## Volume per atom and density across a set of crystals of the Cu3Au type that contain germanium

This table covers 6 crystals of the Cu3Au type that contain germanium. For each crystal it gives volume per atom and density. The values come from PBE calculations run in VASP.

| crystal | volume per atom (Å³) | density (g/cm³) |
|---|---|---|
| HgGe3 | 21.08 | 8.2 |
| GaGe3 | 19.58 | 6.1 |
| Sc3Ge | 20.66 | 4.2 |
| Ca3Ge | 28.97 | 2.8 |
| Os3Ge | 14.61 | 18.3 |
| PtGe3 | 17.86 | 9.6 |

The density ranges from 2.8 g/cm³ for Ca3Ge to 18.3 g/cm³ for Os3Ge. In this table, a larger volume per atom tends to go with a lower density. The tendency has exceptions. HgGe3 and GaGe3 are an example of an exception. Although the volume per atom of HgGe3 is larger, at 21.08 Å³ against 19.58 Å³, its density is higher, at 8.2 g/cm³ against 6.1 g/cm³. HgGe3 is the denser of the two crystals. Its volume per atom is larger than that of GaGe3. Its atoms, however, are heavier on average, at 104.6 u compared with 71.9 u.